### Density and volume per atom of crystals of space group P4/mmm

Here we look at 8 crystals of space group P4/mmm. Their density and volume per atom were calculated with PBE, using VASP, and are given in the table. We did not need any calculation for the mean atomic mass, because it comes straight from the formula.

| crystal | mean atomic mass (u) | density (g/cm³) | volume per atom (Å³) |
|---|---|---|---|
| AuPb5 | 205.5 | 9.02 | 37.8 |
| Al3GaIr | 68.6 | 5.21 | 21.9 |
| ZrIn2F6 | 48.3 | 4.28 | 18.8 |
| KNb3O | 66.8 | 6.16 | 18.0 |
| BAs3 | 58.9 | 5.96 | 16.4 |
| SrAuN2 | 78.2 | 9.00 | 14.4 |
| Cr2AlC | 35.7 | 4.59 | 12.9 |
| Be6S | 12.3 | 2.12 | 9.7 |

The density ranges from 2.12 g/cm³ for Be6S up to 9.02 g/cm³ for AuPb5. Most of the time, the crystals whose density is higher are also the ones whose mean atomic mass is higher. One case that goes against this is KNb3O compared with Al3GaIr. With a density of 6.16 g/cm³ against 5.21 g/cm³, KNb3O has the higher density, but its mean atomic mass of 66.8 u is lower than the 68.6 u of Al3GaIr. Although Al3GaIr has the heavier atoms, they are spread over more volume, 21.9 Å³ versus 18.0 Å³ for KNb3O. That is why Al3GaIr is the less dense of the two.